# Calculated values of maximum atomic spin moment, work function and density of states near the Fermi level for films with (10-10) faces that contain phosphorus

The table below gives the maximum atomic spin moment, work function and density of states near the Fermi level for 7 films with (10-10) faces that contain phosphorus. All values were obtained from PBEsol calculations carried out in VASP.

\begin{tabular}{lrrrr}
\hline
crystal & film & max. spin moment of an atom (μB) & work function (eV) & DOS within 0.2 eV of the Fermi level (states/eV per atom) \\
\hline
CrPtSbP(10-10) & 7 Å, P at the surface & 3.1 & 4.95 & 0.569 \\
Mn3Sb2P(10-10) & 10 Å, P at the surface & 3.1 & 4.73 & 0.648 \\
CrPdSbP(10-10) & 7 Å, P at the surface & 2.7 & 4.92 & 0.590 \\
Ti2Cr2Sb3P(10-10) & 14 Å, P at the surface & 2.7 & 4.61 & 0.633 \\
V3AsP2(10-10) & 8 Å, As at the surface & 0.5 & 4.81 & 0.931 \\
V3P2S(10-10) & 8 Å, S at the surface & 0.3 & 4.38 & 0.984 \\
V3P2Se(10-10) & 8 Å, Se at the surface & 0.2 & 4.29 & 1.018 \\
\hline
\end{tabular}

A larger work function is, for most of the crystals, accompanied by a lower density of states near the Fermi level. For V3AsP2(10-10) and Ti2Cr2Sb3P(10-10) the trend is reversed: V3AsP2(10-10) has the larger work function of the two (4.81 eV against 4.61 eV), while its density of states near the Fermi level is higher (0.931 states/eV per atom against 0.633 states/eV per atom). Among the crystals considered, V3P2Se(10-10) has the highest density of states near the Fermi level (1.018 states/eV per atom), whereas CrPtSbP(10-10) has the lowest density of states near the Fermi level (0.569 states/eV per atom). Separating the 3 crystals that contain vanadium from the rest gives mean values of the density of states near the Fermi level of 0.978 states/eV per atom and 0.610 states/eV per atom, respectively.